### A table of crystals that contain lithium with their Poisson's ratio, Debye temperature and bulk modulus

We start from a table of 13 crystals that contain lithium. The columns give the Poisson's ratio, Debye temperature and bulk modulus, which were obtained from PET-OMat-S calculations run in UPET 0.3.1.

```
crystal,structure,Poisson's ratio,elastic Debye temperature (K),bulk modulus (GPa)
Li3CoF6,R-3,0.3101,406.32,51
LiMgCo12P8,P-6m2,0.2838,570.97,194
LiGaSi,half-Heusler,0.1993,475.88,63
Li2AlGaTeSe3,P1,0.2810,237.19,33
Li3Fe3PtO8,R-3m,0.2971,448.29,101
CsLiAu2S2,C2/m,0.2874,100.95,10
LiAlGe,P4/nmm,0.2850,313.16,40
LiSbTe2,Fd-3m,0.2738,194.07,33
LiPSe2,P4/mmm,0.3117,320.11,66
Ba2SrCaLi4Bi4,C2/m,0.1961,202.88,28
Li2TaNbO6,R3,0.2538,507.73,115
Li2VCo3O8,R3m,0.2709,599.86,126
LiInS2,R3m,0.2956,249.33,32
```

There is a clear tendency here: where the bulk modulus is higher, the Debye temperature is usually higher too. An exception appears with LiSbTe2 and LiInS2. Although LiSbTe2 has the higher bulk modulus (33 GPa against 32 GPa), its Debye temperature of 194.07 K is lower than the 249.33 K of LiInS2. The highest bulk modulus in the table belongs to LiMgCo12P8 (194 GPa). The lowest belongs to CsLiAu2S2 (10 GPa).